Results on band gaps for crystals that contain aluminium

So far, 13 crystals that contain aluminium have been calculated with EV93 in VASP 6.6.1, and their band gaps are listed in the table. These results rest on structures relaxed earlier with PBEsol. Unlike the other columns, the mean atomic mass comes from the formula and not from the calculations.

| crystal | structure | mean atomic mass (u) | band gap (eV) |
|---|---|---|---|
| Na2AlBS4 | I-4 | 26.50 | 4.10 |
| AlAg2BS4 | I-4 | 47.72 | 2.71 |
| NaAlAgBS4 | I-4 | 37.11 | 2.89 |
| NaAl2Ag3B2S8 | C2 | 42.42 | 2.77 |
| AlGa2Co3 | I4/mmm | 57.20 | 0.00 |
| Na3Al2AgB2S8 | C2 | 31.81 | 3.04 |
| Na2AlH4ClO4 | P4/nmm | 14.70 | 5.38 |
| LiMg2AlSe4 | I-42m | 49.80 | 3.64 |
| AlIn3S4 | Pm | 62.46 | 1.70 |
| AlCo3Pb2 | I4/mmm | 103.03 | 0.00 |
| AlIn3S4 | Cc | 62.46 | 1.71 |
| Mg2AlAgSe4 | I-42m | 62.42 | 2.51 |
| AlAgSe2 | I-42d | 73.20 | 1.80 |

In general, the band gap is smaller where the mean atomic mass is higher, with some exceptions. For AlAgSe2 and AlGa2Co3, things go the other way: AlAgSe2 leads in mean atomic mass with 73.20 u against 57.20 u, but its band gap is larger, at 1.80 eV compared with 0.00 eV. On average, the band gap comes to 3.64 eV for the 5 crystals that contain sodium, against 1.76 eV for the rest.